Density of states near the Fermi level and maximum atomic spin moment of films that contain manganese

Listed here are 19 films that contain manganese with their density of states near the Fermi level and maximum atomic spin moment, as calculated with PBE in FLEUR. The structures used here had been relaxed beforehand with PBEsol, not with the method of the calculations themselves.

| crystal | crystal structure | film | DOS within 0.2 eV of the Fermi level (states/eV per atom) | max. spin moment of an atom (μB) |
|---|---|---|---|---|
| MnNi3(111) | Cu3Au type | 8.1 Å | 1.17 | 3.46 |
| MnCo(110) | CsCl type | 9.9 Å | 1.12 | 3.10 |
| MnMo(010) | Cmmm | 12.7 Å | 1.10 | 2.14 |
| La2MnGa3Cd3(111) | – | 10 Å, Cd at the surface | 0.97 | 3.03 |
| Mn2Ni5W3(110) | – | 9 Å, Mn at the surface | 0.97 | 3.54 |
| MnRh(110) | CsCl type | 12.7 Å | 0.94 | 3.71 |
| MnFe2Co3(010) | – | 12 Å, Mn at the surface | 0.93 | 3.18 |
| Mn2Fe3Ni5(110) | – | 9 Å, Mn at the surface | 0.88 | 3.71 |
| MnZn(110) | CsCl type | 6.2 Å | 0.84 | 3.35 |
| MnFe2Ni3(110) | – | 10 Å, Mn at the surface | 0.80 | 3.70 |
| BaMn2P2(101) | – | 7 Å, P at the surface | 0.80 | 2.70 |
| BaMn2SbP(101) | – | 7 Å, Sb at the surface | 0.76 | 2.89 |
| MnInNi2(110) | Heusler | 8.4 Å | 0.68 | 3.66 |
| BaMn2Sb2(101) | I4/mmm | 8.4 Å | 0.64 | 2.55 |
| MnNi(110) | CsCl type | 12.2 Å | 0.62 | 3.57 |
| MnGa(110) | P4/mmm | 15.1 Å | 0.60 | 3.03 |
| La2MnGa6(111) | – | 10 Å, Ga at the surface | 0.60 | 2.49 |
| MnAu2(001) | I4/mmm | 17.2 Å | 0.44 | 3.94 |
| MgMn2AlGe2(001) | – | 12 Å, Mg at the surface | 0.40 | 1.93 |

Sorting the crystals by maximum atomic spin moment brings no clear order into their density of states near the Fermi level. Compare Mn2Ni5W3(110) and MnNi(110): similar maximum atomic spin moment, 3.54 μB and 3.57 μB, but distinctly different density of states near the Fermi level, 0.97 states/eV per atom and 0.62 states/eV per atom.